# Calculated bulk modulus, Poisson's ratio, volume per atom and Young's modulus of crystals that contain nitrogen

This page collects calculated bulk modulus, Poisson's ratio, volume per atom and Young's modulus for 8 crystals that contain nitrogen. The calculations used SevenNet-l3i5 as implemented in SevenNet.

```
crystal,structure,bulk modulus (GPa),Poisson's ratio,volume per atom (Å³),Young's modulus (GPa)
CdGeN2,R3m,127,0.340,13.98,122.12
YSc2N3,P-3m1,176,0.218,12.61,296.03
Zn6WMoN8,Pm,126,0.358,12.57,107.09
Hf3CN2,Immm,240,0.265,11.97,339.55
Al3NiN,Pm-3m,235,0.376,11.87,175.21
Hf4Cr2C3N3,Pm,202,0.340,11.37,194.49
HfMo2N3,P-3m1,339,0.369,10.92,265.99
W2MoN3,P-6m2,377,0.380,10.40,272.36
```

Of all entries, CdGeN2 reaches the largest volume per atom with 13.98 Å³, while W2MoN3 stays at 10.40 Å³, the smallest value listed. Crystals with a larger volume per atom mostly have a lower bulk modulus. Hf3CN2 goes against this tendency. Its volume per atom is larger than that of Hf4Cr2C3N3 (11.97 Å³ against 11.37 Å³), yet its bulk modulus is higher (240 GPa against 202 GPa).